Using VASP with PBE, I calculated the maximum shift of a host atom and maximum gap near the Fermi level of 11 gallium vacancies, and these are the values.

| crystal | crystal structure | defect | max. shift of a host atom (Å) | max. gap near the Fermi level (eV) |
|---|---|---|---|---|
| Ga2CoO4 | spinel | Ga vacancy, cell of 27 atoms | 0.215 | 0.25 |
| GaAlSb2 | R3m | Ga vacancy, cell of 27 atoms | 0.296 | 0.27 |
| Al2GaAs3 | P3m1 | Ga vacancy (site 1 of 2), cell of 35 atoms | 0.250 | 0.52 |
| Ga3InN4 | Pm | Ga vacancy (site 3 of 3), cell of 31 atoms | 0.308 | 0.67 |
| AlGa3In2P6 | Cm | Ga vacancy (site 3 of 3), cell of 23 atoms | 0.257 | 0.78 |
| AlGaS3 | C2/m | Ga vacancy, cell of 29 atoms | 0.724 | 0.94 |
| GaP | wurtzite | Ga vacancy, cell of 35 atoms | 0.129 | 1.10 |
| GaIn3O6 | R3 | Ga vacancy, cell of 39 atoms | 0.257 | 1.16 |
| Al3Ga2InN6 | Cm | Ga vacancy (site 1 of 2), cell of 35 atoms | 0.285 | 1.33 |
| MgGaInO4 | R3m | Ga vacancy, cell of 27 atoms | 0.368 | 1.62 |
| Al2GaBN4 | Aem2 | Ga vacancy, cell of 31 atoms | 0.148 | 1.91 |

The Ga vacancy in AlGaS3 has the largest maximum shift of a host atom in the table (0.724 Å), and the Ga vacancy in GaP has the smallest maximum shift of a host atom (0.129 Å). Knowing the maximum shift of a host atom of a crystal here says little about its maximum gap near the Fermi level.